Change in volume per atom and distance to the site's neighbours for point defects in crystals that contain silicon

For 11 point defects in crystals that contain silicon we calculated the change in volume per atom and distance to the site's neighbours with r2SCAN in the unnamed code. The values are set out in the following table.

| crystal | crystal structure | defect | change in volume (%) | mean distance to neighbours (Å) |
|---|---|---|---|---|
| NiSi2 | fluorite | Fe-doped, cell of 48 atoms | -0.74 | 2.297 |
| Si5Ge7 | C2 | 6.67% Ga | 0.39 | 2.409 |
| Si7C | C2/m | N-doped, cell of 32 atoms | 0.77 | 2.136 |
| Zr2Mo2SiC3 | P6_3mc | 25% Al | 0.77 | 2.903 |
| TaSiC2 | P3m1 | P-doped, cell of 48 atoms | 2.06 | 2.190 |
| SiGe3O8 | C2 | Al-doped, cell of 24 atoms | 2.16 | 1.744 |
| W3Si5Ge | Fmm2 | 6.67% In | 2.48 | 2.718 |
| Si4GeSn3 | P2 | 6.25% Bi | 2.81 | 2.798 |
| Cr3Si | Pm-3n | Sn-doped, cell of 32 atoms | 2.99 | 2.695 |
| SiC | P6_3mc | 12.5% In | 6.10 | 2.175 |
| Fe11Si5 | Pm-3m | 20% Sb | 10.67 | 2.610 |

Fe11Si5 with 20% Sb shows the largest change in volume per atom in the table, at 10.67 %, whilst Fe-doped NiSi2 shows the smallest, at -0.74 %. The distance to the site's neighbours shows no clear dependence on the change in volume per atom in these results.